For 19 crystals that contain oxygen, the mean nearest-neighbour distance and band gap given here come from PBEsol calculations run in VASP.

```
crystal        structure  mean nearest-neighbour distance (Å)  band gap (eV)
Li2H2SO               Pm                               1.4219            3.3
SnC3O8              Cmmm                               1.5706            0.0
K2H2SO                Pm                               1.6707            3.1
NiPO3                R3m                               1.7184            0.0
HfIn4Si2GeO14         Cm                               1.7992            2.5
Zn2SiO4             Pbam                               1.8549            2.3
GaInCu2O4           P2/m                               1.8921            0.5
ZrHf5Si2O16        I-4m2                               1.8951            4.0
K3NaSe2O8          P-3m1                               1.9254            3.7
SnSO4               Cmmm                               1.9585            0.0
TaIrO4            Pmn2_1                               1.9693            0.0
Sb2O3               Fdd2                               1.9709            2.9
Sc4AlGa3O12           R3                               1.9751            4.0
Sc2Cd3SnO8            Cm                               2.0787            1.0
NbSO              Pmn2_1                               2.0813            0.0
ZrHfTiO6            Imm2                               2.1127            1.7
La4ZrHf2O12          R-3                               2.1325            4.1
Ce2CdHgO6            R32                               2.1780            2.0
Zn3Sn2As2O2       I4/mmm                               2.3819            0.0
```

Zn3Sn2As2O2 has the largest mean nearest-neighbour distance in the table (2.3819 Å), and Li2H2SO has the smallest mean nearest-neighbour distance (1.4219 Å). The table gives no sign of a systematic relation between band gap and mean nearest-neighbour distance.